Calculations with rev-vdW-DF2 in VASP were carried out for 6 crystals of space group P3_221, and the resulting density, mean nearest-neighbour distance and band gap are tabulated below. It should be kept in mind that the mean atomic mass depends only on the formula and is not a computed result.

<table>
<tr><th>crystal</th><th>density (g/cm³)</th><th>mean atomic mass (u)</th><th>mean nearest-neighbour distance (Å)</th><th>band gap (eV)</th></tr>
<tr><td>S</td><td>2.275</td><td>32</td><td>2.08</td><td>1.806</td></tr>
<tr><td>O</td><td>2.220</td><td>16</td><td>1.45</td><td>3.455</td></tr>
<tr><td>HgSe</td><td>8.771</td><td>140</td><td>2.57</td><td>0.589</td></tr>
<tr><td>HgTe</td><td>8.717</td><td>164</td><td>2.76</td><td>0.422</td></tr>
<tr><td>HgS</td><td>7.999</td><td>116</td><td>2.42</td><td>1.151</td></tr>
<tr><td>CuO</td><td>6.952</td><td>40</td><td>1.97</td><td>0.000</td></tr>
</table>

At one end of the range lies O, whose band gap of 3.455 eV is the largest in the table. At the other end lies CuO, with 0.000 eV. If the crystals are compared pairwise, the one with the larger band gap mostly has the lower mean atomic mass. If HgSe is compared with CuO, the tendency is seen to be reversed. The band gap of HgSe (0.589 eV) is larger than that of CuO (0.000 eV), whereas its mean atomic mass (140 u) is higher than that of CuO (40 u). The 3 crystals that contain mercury have a mean band gap of 0.721 eV, whereas the mean for the others is 1.754 eV. Along HgS 1.151 eV, HgSe 0.589 eV, HgTe 0.422 eV, where one element moves down its group while the rest is kept fixed, the band gap decreases steadily.